Calculated lattice parameter c, mean nearest-neighbour distance and band gap for crystals of space group R32

This file holds lattice parameter c, mean nearest-neighbour distance and band gap for 7 crystals of space group R32. The values come from HSE06 calculations run in the unnamed code.

\begin{tabular}{lrrr}
\hline
crystal & c (Å) & mean nearest-neighbour distance (Å) & band gap (eV) \\
\hline
CaZrAl2O6 & 12.5430 & 1.930 & 5.341 \\
SrZrAl2O6 & 12.7677 & 1.954 & 5.135 \\
BaHfAl2O6 & 13.1062 & 1.989 & 4.791 \\
BaZrAl2O6 & 13.1223 & 1.990 & 4.605 \\
ZrAl2PbO6 & 12.9094 & 1.969 & 3.309 \\
BaTiAl2O6 & 13.3904 & 1.904 & 2.999 \\
Au5Sn & 14.6818 & 2.930 & 0.000 \\
\hline
\end{tabular}

Sorting by band gap roughly reverses the order by lattice parameter c. Crystals with a larger band gap mostly have a smaller lattice parameter c. BaHfAl2O6 is an exception. Its band gap is larger than that of ZrAl2PbO6 (4.791 eV against 3.309 eV). Yet its lattice parameter c is larger: 13.1062 Å against 12.9094 Å. The lattice parameter c decreases step by step down the group: BaTiAl2O6 13.3904 Å, BaZrAl2O6 13.1223 Å, BaHfAl2O6 13.1062 Å. The lattice parameter c is largest for Au5Sn and smallest for CaZrAl2O6. The values are 14.6818 Å and 12.5430 Å.